## Crystals that contain lithium: band gaps

Listed: band gaps of 8 crystals that contain lithium, computed with PBEsol+D3(BJ) in Quantum ESPRESSO. A separate PBE relaxation preceded these calculations. No calculation was needed for the mean atomic mass, which follows directly from the formula.

| crystal | structure | mean atomic mass (u) | band gap (eV) |
|---|---|---|---|
| LiAg2Pb | Heusler | 107.47 | 0.00 |
| LiCdAg2 | Heusler | 83.77 | 0.00 |
| LiGaAg2 | Heusler | 73.10 | 0.00 |
| LiAg2Sn | Heusler | 85.35 | 0.00 |
| LiBC | P6_3/mmc | 9.92 | 0.79 |
| NaLi2Ga3Se3S3 | P31m | 48.26 | 0.83 |
| LiGaC | P6_3/mmc | 29.56 | 1.05 |
| NaLi2AgS2 | P-4m2 | 34.81 | 1.48 |

A higher mean atomic mass mostly goes with a smaller band gap here. Compare NaLi2AgS2 (mean atomic mass 34.81 u, band gap 1.48 eV) with LiBC (mean atomic mass 9.92 u, band gap 0.79 eV). NaLi2AgS2 has the higher mean atomic mass, yet the larger band gap. The mean band gap is 0.30 eV for the 5 crystals that contain silver and 0.89 eV for all others.